Calculated minimum direct gap and ionisation energy of films that contain gallium

The table lists minimum direct gap and ionisation energy for 11 films that contain gallium, calculated with PBE0@PBE in GPAW 26.7.0. Structures were relaxed beforehand with PBEsol.

```
crystal           crystal structure    film  minimum direct gap (eV)  ionisation energy (eV)
AlGaInSb2P(110)              C222_1  17.2 Å                    1.941                     5.0
GaAs(10-10)                wurtzite  13.8 Å                    2.120                     5.6
AlGa2N3(010)                   Immm   4.2 Å                    3.162                     5.7
AlGaIn2As3P(010)                 Cm  10.3 Å                    2.430                     5.8
Ga5SbAs2P2(010)                  Cm   4.0 Å                    3.058                     6.0
GaInN2(010)                      Cm   8.4 Å                    2.414                     6.6
Al3GaP4(010)                     Cm   7.7 Å                    3.248                     6.6
AlGaB2N4(010)                    Cm   4.2 Å                    3.519                     6.7
GaN(110)                zinc blende   4.8 Å                    3.518                     6.8
LiGaS2(100)                  Pna2_1   6.5 Å                    4.335                     7.1
GaInS3(11-20)                   R3c  12.7 Å                    3.158                     7.7
```

Of all entries, GaInS3(11-20) reaches the highest ionisation energy, 7.7 eV, while AlGaInSb2P(110) has the lowest ionisation energy, 5.0 eV. On the whole, the minimum direct gap is larger for crystals whose ionisation energy is higher. The tendency fails for GaInN2(010) compared with AlGa2N3(010). Its ionisation energy is higher (6.6 eV against 5.7 eV), but its minimum direct gap is smaller (2.414 eV against 3.162 eV). GaAs(10-10) and AlGa2N3(010) have nearly the same ionisation energy (5.6 eV and 5.7 eV) but clearly different minimum direct gaps (2.120 eV and 3.162 eV).